All values of density of states near the Fermi level and work function in the table refer to 10 films that contain antimony and were computed with VASP 6.6.1 at the r2SCAN+rVV10 level. All calculations were carried out on structures that had been relaxed beforehand using PBEsol.

```
crystal          crystal structure                     film  DOS within 0.2 eV of the Fermi level (states/eV per atom)  work function (eV)
YSb(001)                 rock salt                   12.2 Å                                                       0.09               4.119
InAu2Sb(100)                  Pmmn                    6.6 Å                                                       0.30               4.671
MnCo2Sb(110)               Heusler                    6.3 Å                                                       0.61               4.441
Sr2SnSbP2(100)                   –   9 Å, Sb at the surface                                                       0.44               3.773
MnNi2Sb(110)               Heusler                    6.3 Å                                                       0.69               4.600
Nb4SbO5(110)                     –  10 Å, Sb at the surface                                                       0.49               4.246
LaCuSb2(100)                P4/nmm                    8.7 Å                                                       0.34               3.795
Ba5Pb9Sb6(0001)                  –  14 Å, Sb at the surface                                                       0.58               3.451
AuSb2(001)                    Pa-3                   10.0 Å                                                       0.34               4.401
CrSb(10-10)              NiAs type                   13.7 Å                                                       0.39               5.028
```

The highest density of states near the Fermi level in the table is found for MnNi2Sb(110), at 0.69 states/eV per atom, and the lowest for YSb(001), at 0.09 states/eV per atom. No systematic connection between the work function and the density of states near the Fermi level is apparent in these data. The work function of MnCo2Sb(110) (4.441 eV) is close to that of AuSb2(001) (4.401 eV), yet the two differ markedly in density of states near the Fermi level, with 0.61 states/eV per atom against 0.34 states/eV per atom.